### Table of mean nearest-neighbour distance, minimum optical phonon frequency and maximum zone-centre phonon frequency without LO shift for crystals of space group I4/mmm

Listed are 8 crystals of space group I4/mmm with their mean nearest-neighbour distance, minimum optical phonon frequency and maximum zone-centre phonon frequency without LO shift, all computed at the PBEsol level in VASP.

| crystal | mean nearest-neighbour distance (Å) | min. optical phonon at Γ (cm⁻¹) | max. phonon at Γ, no LO shift (cm⁻¹) |
|---|---|---|---|
| Pt3Re | 2.73 | 119.5 | 189.7 |
| AlPt2 | 2.59 | 73.1 | 352.6 |
| CaNi2As2 | 2.49 | 42.5 | 251.2 |
| BeCu2S2 | 2.46 | -332.0 | 316.2 |
| AlIn4N5 | 2.18 | -235.6 | 712.7 |
| Ba2GeO4 | 2.15 | 103.0 | 518.1 |
| Al2SeO2 | 2.12 | -87.6 | 720.2 |
| MgN2 | 1.55 | 184.8 | 1505.6 |

A larger mean nearest-neighbour distance tends to go with a lower maximum zone-centre phonon frequency without LO shift. AlPt2 and CaNi2As2 run against the tendency. AlPt2 has the larger mean nearest-neighbour distance, 2.59 Å against 2.49 Å, yet the higher maximum zone-centre phonon frequency without LO shift, 352.6 cm⁻¹ against 251.2 cm⁻¹. Of these crystals, Pt3Re has the largest mean nearest-neighbour distance, at 2.73 Å, and MgN2 the smallest mean nearest-neighbour distance, at 1.55 Å.

A negative phonon frequency in the table represents an imaginary mode, so the structure is unstable in its present form.